For 6 crystals with the rock-salt structure that contain phosphorus, the Debye temperature, lattice parameter a and density of states near the Fermi level were calculated with r2SCAN using VASP. The results are collected in the following table.

```
crystal  elastic Debye temperature (K)  a (Å)  DOS within 0.2 eV of the Fermi level (states/eV per atom)
AlP                                567   5.04                                                       0.28
GaP                                364   5.12                                                       0.51
YP                                 443   5.68                                                       0.07
ScP                                567   5.32                                                       0.10
InP                                321   5.49                                                       0.50
TiP                                608   4.98                                                       0.64
```

No crystal in the table exceeds the Debye temperature of TiP, which is 608 K, and none falls below that of InP, which is 321 K. Across the table, the lattice parameter a tends to decrease as the Debye temperature increases, though not in every case. The tendency does not hold for YP and GaP: with 443 K the Debye temperature of YP is higher than the 364 K of GaP, while the lattice parameter a of YP, 5.68 Å, is larger than that of GaP, 5.12 Å.